## Data on crystals of space group Ia-3: volume per atom and density

Calculations with PBE in VASP provided the volume per atom and density for the 17 crystals of space group Ia-3 in the following table. Unlike the other columns, the mean atomic mass follows from the formula alone and was not calculated.

| crystal | mean atomic mass (u) | volume per atom (Å³) | density (g/cm³) |
|---|---|---|---|
| Si | 28.1 | 18.43 | 2.5 |
| Ga | 69.7 | 22.42 | 5.2 |
| Ru | 101.1 | 17.54 | 9.6 |
| Ag | 107.9 | 25.27 | 7.1 |
| Ta2N3 | 80.8 | 11.80 | 11.4 |
| As | 74.9 | 25.64 | 4.9 |
| Cd | 112.4 | 32.17 | 5.8 |
| Re | 186.2 | 20.08 | 15.4 |
| Br | 79.9 | 34.99 | 3.8 |
| Na | 23.0 | 42.72 | 0.9 |
| Bi | 209.0 | 43.02 | 8.1 |
| P | 31.0 | 18.54 | 2.8 |
| Ca | 40.1 | 50.63 | 1.3 |
| Ni | 58.7 | 14.08 | 6.9 |
| In2O3 | 55.5 | 13.63 | 6.8 |
| Ir | 192.2 | 18.51 | 17.2 |
| Pd | 106.4 | 20.45 | 8.6 |

There is a tendency for the density to be higher where the mean atomic mass is higher. This does not hold for Cd and Ta2N3. The mean atomic mass of Cd is higher (112.4 u against 80.8 u), while its density is lower (5.8 g/cm³ against 11.4 g/cm³). With a volume per atom of 32.17 Å³, against 11.80 Å³ for Ta2N3, Cd ends up less dense even though its atoms weigh more. For Ta2N3 and Br, the mean atomic mass is nearly identical (80.8 u, 79.9 u), while the density is 11.4 g/cm³ and 3.8 g/cm³ respectively.

As calculated with PBE, volumes are usually slightly above measured values, so the densities are slightly low.